We report the band gap and ionisation energy of 9 films with (110) faces. Each value was calculated with HSE06@PBE, as implemented in GPAW. Structural relaxation had been carried out with r2SCAN before the present calculations.

\begin{tabular}{lrrrr}
\hline
crystal & crystal structure & film & band gap (eV) & ionisation energy (eV) \\
\hline
SiGeO4(110) & I4\_1md & 8.6 Å & 4.957 & 9.815 \\
BeSe(110) & zinc blende & 3.7 Å & 4.471 & 6.927 \\
Cs2SnCl6(110) & Fm-3m & 11.0 Å & 4.069 & 8.122 \\
SiC(110) & zinc blende & 6.2 Å, H-capped & 3.459 & 5.771 \\
Na2Se(110) & antifluorite & 4.8 Å & 2.946 & 5.018 \\
AgGaS2(110) & I-42d & 8.2 Å & 2.873 & 6.812 \\
CdSe(110) & zinc blende & 11.0 Å & 1.960 & 6.221 \\
GaP(110) & zinc blende & 17.5 Å & 1.748 & 5.732 \\
AlSb(110) & zinc blende & 13.1 Å & 1.267 & 5.148 \\
\hline
\end{tabular}

Where the band gap is larger, the ionisation energy is usually higher too. The trend does not hold for SiC(110) and AgGaS2(110). Although the band gap of SiC(110) is larger (3.459 eV compared with 2.873 eV), its ionisation energy is lower, at 5.771 eV against 6.812 eV. The comparison of Na2Se(110) with CdSe(110) gives another counterexample. Of the two, Na2Se(110) has the larger band gap, 2.946 eV against 1.960 eV. Its ionisation energy, however, is lower than that of CdSe(110), 5.018 eV against 6.221 eV. The band gap spans from 1.267 eV for AlSb(110) to 4.957 eV for SiGeO4(110).